### Values of mean nearest-neighbour distance, minimum direct gap and energy above the bulk for a set of sheets that contain gallium

Here we have 7 sheets that contain gallium. For each one the table gives the mean nearest-neighbour distance, minimum direct gap and energy above the bulk. These are calculated values, from r2SCAN+D3(BJ) runs in VASP.

\begin{tabular}{lrrrr}
\hline
crystal & form & mean nearest-neighbour distance (Å) & minimum direct gap (eV) & energy above the bulk (J/m²) \\
\hline
GaIn5Se4S2 & single layer & 2.55 & 2.085 & 0.25 \\
Ga5InSe6 & 2 layers & 2.46 & 1.917 & 0.26 \\
GaIn3Se2S2 & 2 layers & 2.49 & 1.633 & 0.26 \\
Ga4In2Se3S3 & 2 layers & 2.41 & 1.976 & 0.27 \\
Ga2InSe3 & single layer & 2.50 & 2.268 & 0.26 \\
Ga4SeS3 & 3 layers & 2.35 & 2.124 & 0.28 \\
NbGaSe2S2 & single layer & 2.39 & 0.299 & 0.34 \\
\hline
\end{tabular}

Start with the extremes. GaIn5Se4S2 has the largest mean nearest-neighbour distance in the table, at 2.55 Å. Ga4SeS3 has the smallest, at 2.35 Å. Now compare mean nearest-neighbour distance and energy above the bulk. Crystals with a larger mean nearest-neighbour distance mostly have a lower energy above the bulk. This is a tendency, not a strict rule. Here is a case that breaks the rule. NbGaSe2S2 has a mean nearest-neighbour distance of 2.39 Å, Ga4SeS3 one of 2.35 Å. So the mean nearest-neighbour distance is larger for NbGaSe2S2. Its energy above the bulk is 0.34 J/m², though, and that is higher than 0.28 J/m² for Ga4SeS3.